**Computed maximum shift of a host atom and density of states near the Fermi level across hafnium vacancies in crystals that contain nitrogen**

For 14 hafnium vacancies in crystals that contain nitrogen, I calculated maximum shift of a host atom and density of states near the Fermi level with PBE in VASP 6.6.1, and the table collects them.

<table>
<tr><th>crystal</th><th>crystal structure</th><th>defect</th><th>max. shift of a host atom (Å)</th><th>DOS within 0.4 eV of the Fermi level (states/eV per atom)</th></tr>
<tr><td>HfTi2N3</td><td>I4/mmm</td><td>Hf vacancy, cell of 29 atoms</td><td>0.136</td><td>0.3</td></tr>
<tr><td>HfTiN</td><td>Pmn2_1</td><td>Hf vacancy, cell of 23 atoms</td><td>0.134</td><td>0.6</td></tr>
<tr><td>HfTi2CN2</td><td>P3m1</td><td>Hf vacancy, cell of 23 atoms</td><td>0.111</td><td>0.3</td></tr>
<tr><td>Zr2Hf3N5</td><td>R-3m</td><td>Hf vacancy (site 1 of 2), cell of 29 atoms</td><td>0.109</td><td>0.3</td></tr>
<tr><td>Hf3CN2</td><td>P-3m1</td><td>Hf vacancy (next to 3 C and 3 N), cell of 23 atoms</td><td>0.123</td><td>0.2</td></tr>
<tr><td>Zr2HfN3</td><td>I4/mmm</td><td>Hf vacancy, cell of 29 atoms</td><td>0.141</td><td>0.3</td></tr>
<tr><td>Hf4AlN3</td><td>P6_3/mmc</td><td>Hf vacancy (6-fold site), cell of 47 atoms</td><td>0.098</td><td>0.3</td></tr>
<tr><td>HfTi3CN3</td><td>P4/mmm</td><td>Hf vacancy, cell of 31 atoms</td><td>0.130</td><td>0.3</td></tr>
<tr><td>Zr2Hf3C2N3</td><td>Cm</td><td>Hf vacancy (site 3 of 3), cell of 29 atoms</td><td>0.147</td><td>0.2</td></tr>
<tr><td>ZrHf4N5</td><td>R-3m</td><td>Hf vacancy (site 1 of 2), cell of 29 atoms</td><td>0.092</td><td>0.3</td></tr>
<tr><td>ZrHf5N6</td><td>P-3m1</td><td>Hf vacancy (site 2 of 3), cell of 35 atoms</td><td>0.080</td><td>0.3</td></tr>
<tr><td>ZrHfCN</td><td>R3m</td><td>Hf vacancy, cell of 27 atoms</td><td>0.155</td><td>0.2</td></tr>
<tr><td>Hf4TiN5</td><td>R-3m</td><td>Hf vacancy (site 2 of 2), cell of 29 atoms</td><td>0.158</td><td>0.3</td></tr>
<tr><td>Zr2HfTiN2</td><td>Amm2</td><td>Hf vacancy, cell of 23 atoms</td><td>0.161</td><td>0.6</td></tr>
</table>

Of all entries, the Hf vacancy in Zr2HfTiN2 shows the largest maximum shift of a host atom, 0.161 Å, and the Hf vacancy in ZrHf5N6 the smallest, 0.080 Å. Comparing maximum shift of a host atom with density of states near the Fermi level across the table, I don't see a clear pattern. Take the Hf vacancy in HfTi2N3 and the Hf vacancy in HfTiN: almost equal in maximum shift of a host atom, at 0.136 Å and 0.134 Å, but clearly apart in density of states near the Fermi level, at 0.3 states/eV per atom and 0.6 states/eV per atom.